For 6 point defects in crystals that contain hafnium, the maximum gap near the Fermi level and defect formation energy were obtained from LDA calculations in SIESTA and are collected in the following table.

| crystal | crystal structure | defect | max. gap near the Fermi level (eV) | defect formation energy (eV) |
|---|---|---|---|---|
| HfWO5 | C2/m | Hf interstitial, cell of 29 atoms | 2.06 | -3.77 |
| HfS2 | CdI2 type | Li interstitial, −1% biaxial strain in the (0001) plane, cell of 28 atoms | 0.59 | -1.84 |
| ZrHf3O8 | P-4m2 | F interstitial, cell of 49 atoms | 4.24 | -0.06 |
| HfPtSi | half-Heusler | Hf vacancy, cell of 23 atoms | 0.94 | 5.62 |
| HfSe2 | CdI2 type | Hf vacancy, +1.5% biaxial strain in the (0001) plane, cell of 26 atoms | 0.26 | 6.07 |
| HfSnO4 | Cmmm | Sn vacancy, cell of 23 atoms | 2.50 | 12.31 |

The smallest maximum gap near the Fermi level is obtained for the Hf vacancy in HfSe2, with 0.26 eV, and the largest for the F interstitial in ZrHf3O8, with 4.24 eV. For the crystals in the table, the maximum gap near the Fermi level gives no clear indication of the defect formation energy. The mean maximum gap near the Fermi level amounts to 2.93 eV for the 3 crystals that contain oxygen and to 0.60 eV for the others. The defects are considered in the neutral state, with energies given for exchange of atoms with the pure elements.